**Calculated density, formation energy and volume per atom of crystals that contain silicon**

We consider here 8 crystals that contain silicon, whose density, formation energy and volume per atom were computed with PET-MAD-S 1.6 in UPET and are listed in the table that follows.

```json
[
  {"crystal": "Si14GeC", "structure": "P-42m", "density (g/cm³)": 2.64, "formation energy (eV/atom)": 0.08, "volume per atom (Å³)": 18.768},
  {"crystal": "TiW2MoSi5", "structure": "Cm", "density (g/cm³)": 8.68, "formation energy (eV/atom)": -0.31, "volume per atom (Å³)": 13.860},
  {"crystal": "SiSn2N4", "structure": "P2_1/m", "density (g/cm³)": 5.28, "formation energy (eV/atom)": -0.21, "volume per atom (Å³)": 14.451},
  {"crystal": "Hf2SiSn", "structure": "P2_1/m", "density (g/cm³)": 10.61, "formation energy (eV/atom)": -0.54, "volume per atom (Å³)": 19.716},
  {"crystal": "HfSiTe4", "structure": "Cmc2_1", "density (g/cm³)": 6.58, "formation energy (eV/atom)": -0.50, "volume per atom (Å³)": 30.143},
  {"crystal": "SiGeSn", "structure": "P3m1", "density (g/cm³)": 4.73, "formation energy (eV/atom)": 0.10, "volume per atom (Å³)": 25.704},
  {"crystal": "SiGe2Sn", "structure": "Fmm2", "density (g/cm³)": 4.59, "formation energy (eV/atom)": 0.17, "volume per atom (Å³)": 26.409},
  {"crystal": "Si2Sn", "structure": "I4/mmm", "density (g/cm³)": 4.84, "formation energy (eV/atom)": 0.60, "volume per atom (Å³)": 19.992}
]
```

A higher density tends to go with a lower formation energy in this table. Compare Si2Sn with Si14GeC: the density is higher for Si2Sn (4.84 g/cm³, against 2.64 g/cm³), whereas the formation energy is higher (0.60 eV/atom, against 0.08 eV/atom). Of the crystals in the table, Si2Sn has the highest formation energy, at 0.60 eV/atom, and Hf2SiSn the lowest, at −0.54 eV/atom.